**Calculated Debye temperature and lattice parameter a of crystals of the Cu3Au type**

The table below lists 12 crystals of the Cu3Au type with their Debye temperature and lattice parameter a. All values were calculated with MACE-MPA-0 in MACE.

| crystal | elastic Debye temperature (K) | a (Å) |
|---|---|---|
| HfIr3 | 365.24 | 3.972 |
| K3Sr | 97.09 | 6.491 |
| CdPt3 | 238.92 | 4.039 |
| Rh3Mo | 514.77 | 3.862 |
| AuPt3 | 205.05 | 4.010 |
| NaSn3 | 169.71 | 4.737 |
| Ni3Pt | 392.23 | 3.656 |
| AlPt3 | 306.25 | 3.923 |
| AlPd3 | 326.72 | 3.919 |
| AgPd3 | 261.84 | 3.999 |
| NiIr3 | 407.11 | 3.807 |
| LiPt3 | 292.07 | 3.861 |

On the whole, a larger lattice parameter a goes with a lower Debye temperature in this table. Expect some exceptions. Not every pair follows this. For HfIr3 the lattice parameter a is 3.972 Å and the Debye temperature is 365.24 K. For LiPt3 they are 3.861 Å and 292.07 K. So the larger lattice parameter a here comes with the higher Debye temperature. The lattice parameter a ranges from 3.656 Å for Ni3Pt up to 6.491 Å for K3Sr.